This screening covers 18 point defects in crystals that contain tantalum. For each crystal, the distance to the site's neighbours, change in volume per atom and density of states near the Fermi level were computed at the PBE level using VASP 6.6.1.

| crystal | crystal structure | defect | mean distance to neighbours (Å) | change in volume (%) | DOS within 0.4 eV of the Fermi level (states/eV per atom) |
|---|---|---|---|---|---|
| Hf2Ta2CN3 | P-6m2 | W-doped, cell of 32 atoms | 2.2738 | -0.76 | 0.325 |
| Ta2Co | I4/mcm | 25% Fe, −1% biaxial strain in the (001) plane | 2.5803 | 0.58 | 0.982 |
| Ta2NbSi6 | C222 | Hf-doped, cell of 36 atoms | 2.7412 | 0.74 | 0.305 |
| Ta3Nb3As2P4 | Cm | 16.7% Hf | 2.6104 | 1.03 | 0.289 |
| ScTaB4 | Pmmm | Hf-doped, cell of 24 atoms | 2.4804 | 0.26 | 0.145 |
| Ta2NbN3 | P-6 | Hf-doped, cell of 36 atoms | 2.2119 | 0.46 | 0.102 |
| TaNbP2 | Pmm2 | 25% Hf | 2.6119 | 1.67 | 0.334 |
| ZrTa2C3 | C2/m | 25% Sc | 2.3021 | -0.52 | 0.270 |
| TaC | rock salt | Cl-doped, cell of 32 atoms | 2.5321 | 3.59 | 0.302 |
| ScTaMo4 | F-43m | 6.25% W | 2.6630 | 0.14 | 0.570 |
| HfTaSi | Fmmm | 12.5% Nb | 3.0956 | 0.09 | 0.537 |
| TaNb3Al12 | Pmmm | 4.17% Ge | 2.8474 | -0.11 | 0.187 |
| TiTaSi2C4 | P3m1 | Pb-doped, cell of 32 atoms | 2.2379 | 2.20 | 0.234 |
| TaNbC2 | R-3m | Zr-doped, cell of 28 atoms | 2.2883 | 0.95 | 0.332 |
| Ta5NbC6 | Pmmm | 10% Mo | 2.2510 | -0.50 | 0.338 |
| TiTaNbAl9 | Fmm2 | 3.7% In | 2.8909 | 1.17 | 0.280 |
| TaNbCN | P3m1 | 11.1% F, −2.4% biaxial strain in the (0001) plane | 2.4255 | 0.79 | 0.507 |
| TaWN2 | P-6m2 | 5.56% O | 2.3094 | 0.86 | 0.399 |

The change in volume per atom of Cl-doped TaC is the largest in this set, at 3.59 %. At the other end, W-doped Hf2Ta2CN3 has a change in volume per atom of -0.76 %. The data give no sign of a systematic connection between change in volume per atom and distance to the site's neighbours.